# Effective hole mass and band gap of crystals of four elements

Using VASP and LAK, the effective hole mass and band gap were calculated for 12 crystals of four elements. The results are tabulated below. Before these calculations, all structures were relaxed with PBE. The mean atomic mass is not a calculated result but follows directly from the chemical formula. Whether all of these crystals can actually be made is not shown by such calculations, and some are known only on paper.

| crystal | structure | mean atomic mass (u) | hole mass (mₑ) | band gap (eV) |
|---|---|---|---|---|
| MgZn2SeS2 | P3m1 | 49.69 | 0.443 | 2.65 |
| Y4TeSeO4 | Cmmm | 62.62 | 0.598 | 2.07 |
| Mg3Cd5SeS7 | R3m | 58.65 | 0.629 | 2.15 |
| Ti2Ge3SnO9 | P4/mmm | 38.42 | 1.374 | 1.81 |
| Zr2HfPb3O9 | Amm2 | 75.10 | 0.645 | 3.26 |
| Cd3Sn3Se5S | P3m1 | 93.36 | 0.983 | 0.66 |
| Sc2Al3GaN6 | P-1 | 27.05 | 0.409 | 2.18 |
| Cd5Hg3SeS7 | R3m | 91.70 | 0.302 | 0.34 |
| Li12I2BrCl9 | C2/m | 30.67 | 0.729 | 4.77 |
| Sn2BiSbO7 | Imma | 61.83 | 2.210 | 2.49 |
| HfTiPb2O6 | Amm2 | 73.68 | 0.584 | 3.38 |
| Cd4Te2SeS | P3m1 | 101.98 | 0.316 | 0.70 |

Within this table, knowing the effective hole mass of a crystal gives little indication of its band gap.